Calculated outward shift of the neighbours, defect formation energy and maximum shift of a host atom for point defects in crystals that contain sulfur

For 9 point defects in crystals that contain sulfur, the outward shift of the neighbours, defect formation energy and maximum shift of a host atom were calculated with MACE-MPA-0+D3(BJ) using MACE 0.3.16, and the results are collected in the table.

| crystal | crystal structure | defect | mean outward shift of neighbours (Å) | defect formation energy (eV) | max. shift of a host atom (Å) |
|---|---|---|---|---|---|
| MgZn2Cd3S6 | P3m1 | Mg-on-S antisite (site 4 of 6), cell of 36 atoms | 0.99 | 5.0 | 1.546 |
| GaInSeS | P-6m2 | Ga vacancy, cell of 31 atoms | 0.18 | 2.6 | 0.997 |
| WTeS | P-6m2 | Te-on-W antisite (next to 6 S), cell of 24 atoms | 0.15 | 3.6 | 0.161 |
| FeS2 | Pnnm | S-on-Fe antisite, cell of 24 atoms | 0.12 | 2.2 | 0.146 |
| WMoSe2S2 | P3m1 | Mo-on-W antisite, cell of 24 atoms | 0.00 | -0.3 | 0.075 |
| WMoTe2S2 | P-6m2 | W vacancy, −0.75% biaxial strain in the (0001) plane, cell of 23 atoms | -0.02 | 3.9 | 0.122 |
| In8Se5S3 | Pm | S-on-Se antisite (site 1 of 5), cell of 32 atoms | -0.05 | -0.2 | 0.058 |
| Al2SeS | R3m | S-on-Se antisite, cell of 28 atoms | -0.05 | -0.6 | 0.060 |
| GaInS2 | P6_3mc | Ga vacancy, cell of 31 atoms | -0.53 | 2.6 | 1.201 |

The maximum shift of a host atom and the defect formation energy mostly rose together: crystals with a larger maximum shift of a host atom generally showed a higher defect formation energy. Comparing the Ga vacancy in GaInSeS with the W vacancy in WMoTe2S2 went against the tendency: the maximum shift of a host atom of the Ga vacancy in GaInSeS was larger (0.997 Å against 0.122 Å), yet its defect formation energy was lower (2.6 eV against 3.9 eV). The Mg-on-S antisite in MgZn2Cd3S6 gave the highest defect formation energy of all the crystals listed (5.0 eV), and the S-on-Se antisite in Al2SeS gave the lowest defect formation energy (-0.6 eV).

We considered neutral defects only, and their energies assumed that atoms were exchanged with the pure elements.